# Crystals of space group R3m, computed minimum direct gaps

The table lists minimum direct gaps for 8 crystals of space group R3m, calculated with HSEsol in the unnamed plane-wave code. Before this step, each structure was relaxed with PBE. The mass column is derived from the formula alone.

<table>
<tr><th>crystal</th><th>minimum direct gap (eV)</th><th>mean atomic mass (u)</th></tr>
<tr><td>Ti2AlNi2P</td><td>0.66</td><td>45</td></tr>
<tr><td>Cd2TeSe</td><td>0.86</td><td>108</td></tr>
<tr><td>MgGaInO4</td><td>3.50</td><td>39</td></tr>
<tr><td>V2MnCoAs2</td><td>1.12</td><td>61</td></tr>
<tr><td>YSc3InN5</td><td>2.39</td><td>41</td></tr>
<tr><td>SnPb4Te2Se3</td><td>0.78</td><td>144</td></tr>
<tr><td>AlGa2In2As5</td><td>0.49</td><td>77</td></tr>
<tr><td>InGaZnO4</td><td>2.69</td><td>45</td></tr>
</table>

- Mean atomic mass and minimum direct gap tend to move in opposite directions: where mean atomic mass is higher, minimum direct gap is usually smaller.
- Cd2TeSe and Ti2AlNi2P break the pattern. Mean atomic mass: 108 u for Cd2TeSe, 45 u for Ti2AlNi2P. Minimum direct gap: 0.86 eV for Cd2TeSe, 0.66 eV for Ti2AlNi2P, so the minimum direct gap of Cd2TeSe is larger.
- A further case runs against the trend. AlGa2In2As5 has a mean atomic mass of 77 u and a minimum direct gap of 0.49 eV, while SnPb4Te2Se3 has 144 u and 0.78 eV, so SnPb4Te2Se3 has the higher mean atomic mass of the two, yet its minimum direct gap is larger.
- Averaged over the 4 crystals that contain indium, minimum direct gap is 2.27 eV. Over the remaining crystals it is 0.85 eV.
- Of all entries, MgGaInO4 shows the largest minimum direct gap (3.50 eV) and AlGa2In2As5 the smallest (0.49 eV).

Calculations like these say nothing about synthesis. Some of the crystals listed exist only on paper.